Here are 7 crystals that contain bismuth, each with its band gap, effective electron mass and minimum optical phonon frequency as calculated using rVV10 in the unnamed code.

\begin{tabular}{lrrrr}
\hline
crystal & structure & band gap (eV) & electron mass (mₑ) & min. optical phonon at Γ (cm⁻¹) \\
\hline
BiSbTeSe2 & R3m & 0.302 & 0.108 & 45.53 \\
BiTeCl & P6\_3mc & 0.990 & 0.196 & 20.80 \\
GeSnBi4S8 & C2/m & 0.546 & 0.218 & -58.27 \\
SnBiSbS4 & R3m & 0.444 & 0.233 & 28.35 \\
BiSeBr & Pnma & 1.376 & 0.285 & 22.05 \\
TaSn2BiO6 & Pmm2 & 1.499 & 0.591 & -165.08 \\
Ca2NbBiO6 & Pmm2 & 1.445 & 2.057 & -135.15 \\
\hline
\end{tabular}

- On the whole, crystals with a higher minimum optical phonon frequency have a smaller band gap, though the rule is not strict.
- The comparison of BiSeBr with GeSnBi4S8 goes against the trend. With 22.05 cm⁻¹ to -58.27 cm⁻¹, BiSeBr has the higher minimum optical phonon frequency, but with 1.376 eV to 0.546 eV, its band gap is the larger of the two.
- No crystal in the table has a band gap above that of TaSn2BiO6, which comes to 1.499 eV, and none falls below that of BiSbTeSe2, at 0.302 eV.

Readers scanning the phonon frequencies will find that imaginary values appear as negative numbers. A single one is enough to show that the structure cannot remain stable in this form.